### Calculated effective electron mass and band gap of crystals that contain tin

For 12 crystals that contain tin, we report the effective electron mass and band gap as obtained from calculations with SCAN, run in VASP. The crystal structures used here had already been relaxed with r2SCAN before these calculations were run. The calculations say nothing about whether each of these crystals can be made, and a number of them exist only on paper.

| crystal | structure | electron mass (mₑ) | band gap (eV) |
|---|---|---|---|
| Si3SnO8 | C2 | 0.713 | 4.19 |
| Zn2SnF6 | P-62m | 0.497 | 3.23 |
| HfSiSn2O8 | C2/m | 0.315 | 3.07 |
| BaHfSnPbO6 | P4mm | 0.421 | 3.07 |
| Ti2SnPb3O9 | Pmm2 | 0.622 | 2.49 |
| SiGe2SnO8 | Pmmn | 0.276 | 2.45 |
| SnSiO4 | P-3m1 | 0.493 | 2.35 |
| Si2Ge3SnC6 | Cm | 0.312 | 1.43 |
| Si4GeSnC6 | Cm | 0.307 | 1.26 |
| Si5SnC6 | Cm | 0.300 | 1.21 |
| ThPtSn | half-Heusler | 0.068 | 0.71 |
| HgSnH2O4 | Pmc2_1 | 0.240 | 0.54 |

Among the crystals listed, the largest effective electron mass belongs to Si3SnO8 (0.713 mₑ) and the smallest effective electron mass to ThPtSn (0.068 mₑ). Across the table, crystals with a larger band gap tend to have a larger effective electron mass as well, although the trend is not strict.

An example that runs the other way is HfSiSn2O8, whose band gap of 3.07 eV is larger than the 2.35 eV of SnSiO4, while its effective electron mass, 0.315 mₑ, is smaller than the 0.493 mₑ found for SnSiO4. Another case of this kind involves SiGe2SnO8 and Si2Ge3SnC6. With 2.45 eV, the band gap of SiGe2SnO8 is larger than the 1.43 eV found for Si2Ge3SnC6, and yet the effective electron mass of SiGe2SnO8 (0.276 mₑ) is smaller than that of Si2Ge3SnC6 (0.312 mₑ). The band gap hardly separates Ti2SnPb3O9 (2.49 eV) from SiGe2SnO8 (2.45 eV), while the effective electron mass does: 0.622 mₑ against 0.276 mₑ.